VASP calculations with PBE gave the net spin moment per atom, degree of spin polarisation near the Fermi level and density of states near the Fermi level of the 9 crystals that contain cobalt in the table.

| crystal | structure | net moment per atom (μB) | degree of spin polarisation (%) | DOS within 0.2 eV of the Fermi level (states/eV per atom) |
|---|---|---|---|---|
| GaCo2Sn | P4/mmm | 0.3 | 16.34 | 0.44 |
| Co3Cu | P-6m2 | 1.2 | 68.15 | 1.03 |
| CoCu2SiTe4 | I-42m | 0.3 | 40.38 | 0.55 |
| BaCoCO2 | P4/mmm | 0.2 | 45.99 | 0.71 |
| TaCo3Ir3Mo | Pm | 0.1 | 12.93 | 0.72 |
| FeCoNi | P2/m | 1.6 | 62.58 | 0.82 |
| AlCo | P2/m | 0.2 | 18.87 | 0.66 |
| Co8CN | Fm-3m | 1.2 | 76.50 | 1.40 |
| HfCo2Pt2 | I4/mmm | 0.7 | 49.41 | 0.84 |

The density of states near the Fermi level is highest for Co8CN (1.40 states/eV per atom) and lowest for GaCo2Sn (0.44 states/eV per atom). On the whole, the density of states near the Fermi level is higher for crystals whose degree of spin polarisation near the Fermi level is higher. An exception: CoCu2SiTe4 has a higher degree of spin polarisation near the Fermi level than TaCo3Ir3Mo (40.38 % against 12.93 %), yet its density of states near the Fermi level is lower (0.55 states/eV per atom against 0.72 states/eV per atom).